VASP 6.6.1 calculations with r2SCAN+SOC give the maximum atomic orbital moment, density of states near the Fermi level and net spin moment per atom listed here for 9 crystals that contain vanadium. The crystal structures were relaxed beforehand with r2SCAN. The mean atomic mass is not a calculated result. It follows from the formula.

```json
[
  {"crystal": "VAu (P4/nmm)", "max. orbital moment of an atom (μB)": 0.00, "DOS within 0.2 eV of the Fermi level (states/eV per atom)": 0.61, "net moment per atom (μB)": 0.4, "mean atomic mass (u)": 123.96},
  {"crystal": "VCo (CsCl type)", "max. orbital moment of an atom (μB)": 0.04, "DOS within 0.2 eV of the Fermi level (states/eV per atom)": 0.51, "net moment per atom (μB)": 1.0, "mean atomic mass (u)": 54.94},
  {"crystal": "V2CoNi2Si4 (P3m1)", "max. orbital moment of an atom (μB)": 0.02, "DOS within 0.2 eV of the Fermi level (states/eV per atom)": 0.42, "net moment per atom (μB)": 0.2, "mean atomic mass (u)": 43.39},
  {"crystal": "Sr2VO4 (I4/mmm)", "max. orbital moment of an atom (μB)": 0.03, "DOS within 0.2 eV of the Fermi level (states/eV per atom)": 0.28, "net moment per atom (μB)": 0.1, "mean atomic mass (u)": 41.45},
  {"crystal": "VO (P-62m)", "max. orbital moment of an atom (μB)": 0.03, "DOS within 0.2 eV of the Fermi level (states/eV per atom)": 0.77, "net moment per atom (μB)": 0.5, "mean atomic mass (u)": 33.47},
  {"crystal": "Ti3VN4 (Pm-3m)", "max. orbital moment of an atom (μB)": 0.03, "DOS within 0.2 eV of the Fermi level (states/eV per atom)": 0.51, "net moment per atom (μB)": 0.2, "mean atomic mass (u)": 31.32},
  {"crystal": "VO2 (rutile)", "max. orbital moment of an atom (μB)": 0.02, "DOS within 0.2 eV of the Fermi level (states/eV per atom)": 0.46, "net moment per atom (μB)": 0.3, "mean atomic mass (u)": 27.65},
  {"crystal": "MgVN2 (P6_3/mmc)", "max. orbital moment of an atom (μB)": 0.01, "DOS within 0.2 eV of the Fermi level (states/eV per atom)": 0.18, "net moment per atom (μB)": 0.2, "mean atomic mass (u)": 25.82},
  {"crystal": "MgVN2 (P3m1)", "max. orbital moment of an atom (μB)": 0.01, "DOS within 0.2 eV of the Fermi level (states/eV per atom)": 0.34, "net moment per atom (μB)": 0.2, "mean atomic mass (u)": 25.82}
]
```

Where the density of states near the Fermi level is higher, the net spin moment per atom is usually larger too. Compare VAu and VCo: the density of states near the Fermi level is higher for VAu (0.61 states/eV per atom, against 0.51 states/eV per atom), but the net spin moment per atom is smaller (0.4 μB, against 1.0 μB). Mean density of states near the Fermi level: 0.34 states/eV per atom for the 3 crystals that contain nitrogen, 0.51 states/eV per atom for the rest. VO has the highest density of states near the Fermi level in the table, 0.77 states/eV per atom, and MgVN2 (P6_3/mmc) the lowest, 0.18 states/eV per atom.